# Crystals that contain niobium: Fermi velocity and density of states near the Fermi level

We calculated the Fermi velocity and density of states near the Fermi level of 11 crystals that contain niobium with LDA. The runs were done in FLEUR MaX-R8.1. The table shows the results. The crystal structures were relaxed beforehand with a different method, PBEsol. The mean atomic mass comes from the formula, not from the calculations.

```
crystal   structure  mean atomic mass (u)  mean Fermi velocity (×10⁵ m/s)  DOS within 0.2 eV of the Fermi level (states/eV per atom)
Nb3Ni    Cu3Au type                 84.35                             3.6                                                      1.382
TaNb         P4/nmm                136.93                             5.2                                                      1.347
NbRh         P4/mmm                 97.91                             6.2                                                      0.810
NbS         WC type                 62.48                             5.8                                                      0.604
NbMo3        P4/mmm                 95.19                             7.3                                                      0.503
NbMoSiC        Pmm2                 57.24                             4.0                                                      0.469
TiNbN2        P-6m2                 42.20                             3.7                                                      0.455
Nb2CN        P4/mmm                 52.96                             8.3                                                      0.414
HfNbN2        P-6m2                 74.85                             4.7                                                      0.335
TiNbC2        P-6m2                 41.20                             5.8                                                      0.291
NbP         WC type                 61.94                             3.1                                                      0.264
```

Crystals with a higher mean atomic mass mostly have a higher density of states near the Fermi level. The tendency does not hold for HfNbN2 and NbMoSiC. The mean atomic mass of HfNbN2 is higher (74.85 u, against 57.24 u for NbMoSiC). Its density of states near the Fermi level is lower (0.335 states/eV per atom, against 0.469 states/eV per atom). The largest value of the density of states near the Fermi level is 1.382 states/eV per atom, for Nb3Ni. The smallest is 0.264 states/eV per atom, for NbP.